### Volume per atom and density of crystals of space group R-3m

Below, the volume per atom and density of 7 crystals of space group R-3m are shown. These values were obtained from PBE calculations in the unnamed plane-wave code. Unlike the other columns, the mean atomic mass is taken from the formula. No calculation is needed for it.

\begin{tabular}{lrrr}
\hline
crystal & volume per atom (Å³) & density (g/cm³) & mean atomic mass (u) \\
\hline
Ca2Y & 38.0 & 2.462 & 56.4 \\
SrHfSn3 & 33.6 & 6.154 & 124.4 \\
Sn2Te3O & 30.0 & 5.877 & 106.0 \\
B3As5 & 16.9 & 5.006 & 50.9 \\
Zr2MnN2 & 14.7 & 5.986 & 53.1 \\
RuSi4 & 14.2 & 4.988 & 42.7 \\
Li3H2 & 10.1 & 0.748 & 4.6 \\
\hline
\end{tabular}

At the top of the range in volume per atom stands Ca2Y, with 38.0 Å³. At the bottom stands Li3H2, with 10.1 Å³. The mean atomic mass and the volume per atom tend to rise together. A higher mean atomic mass is mostly found with a larger volume per atom. One exception is SrHfSn3 compared with Ca2Y: SrHfSn3 has the higher mean atomic mass of the two (124.4 u against 56.4 u), yet its volume per atom is smaller (33.6 Å³ against 38.0 Å³).